Calculations with PET-MAD-S 1.6 in UPET 0.3.1 gave the distance to the site's neighbours, change in volume per atom and substitution energy listed here for 16 point defects in crystals that contain carbon.

| crystal | crystal structure | defect | mean distance to neighbours (Å) | change in volume (%) | substitution energy (eV) |
|---|---|---|---|---|---|
| Zr2W2C3 | R3m | Cl-doped, cell of 28 atoms | 2.51 | 3.1 | 1.71 |
| ZrHf2C3 | P-3m1 | P-doped, cell of 24 atoms | 2.48 | 3.2 | 0.05 |
| ZrHfCN | P4/mmm | Bi-doped, cell of 32 atoms | 2.44 | 2.2 | 6.69 |
| ZrHfC | Pmn2_1 | Y-doped, cell of 24 atoms | 2.42 | 2.1 | 1.06 |
| ZrC | rock salt | Hf-doped, cell of 32 atoms | 2.35 | -0.3 | -0.15 |
| Ti2C | R-3m | P-doped, cell of 36 atoms | 2.31 | 2.0 | 0.89 |
| ZrTaC2 | R-3m | Hf-doped, cell of 28 atoms | 2.30 | 0.8 | -0.83 |
| Hf2Ta2CN3 | P-6m2 | Zr-doped, cell of 32 atoms | 2.30 | 0.2 | -0.12 |
| Si6GeC | R3 | As-doped, cell of 32 atoms | 2.27 | 0.0 | 0.05 |
| HfTiCN | R3m | Zr-doped, cell of 28 atoms | 2.27 | 0.3 | 0.17 |
| TaNbC2 | Cm | Mo-doped, cell of 24 atoms | 2.24 | -0.7 | 1.51 |
| TaC | I4/mmm | B-doped, −1.6% biaxial strain in the (001) plane, cell of 32 atoms | 2.20 | 0.2 | -0.10 |
| Ta2NbC3 | P-3m1 | V-doped, cell of 24 atoms | 2.18 | -1.6 | 0.36 |
| SnC | P6_3mc | Sb-doped, cell of 32 atoms | 2.16 | -0.4 | 0.29 |
| Si2PbC3 | P3m1 | Ga-doped, cell of 36 atoms | 2.08 | 1.1 | 1.17 |
| TiSiC2 | P3m1 | V-doped, cell of 36 atoms | 1.92 | -0.8 | 0.61 |

At the top of the range in substitution energy stood Bi-doped ZrHfCN with 6.69 eV, and at the bottom Hf-doped ZrTaC2 with -0.83 eV. In this set, the change in volume per atom did not follow the substitution energy in any recognisable pattern. Averaged over the 3 crystals that contain nitrogen, the substitution energy was 2.25 eV, compared with 0.51 eV for the others.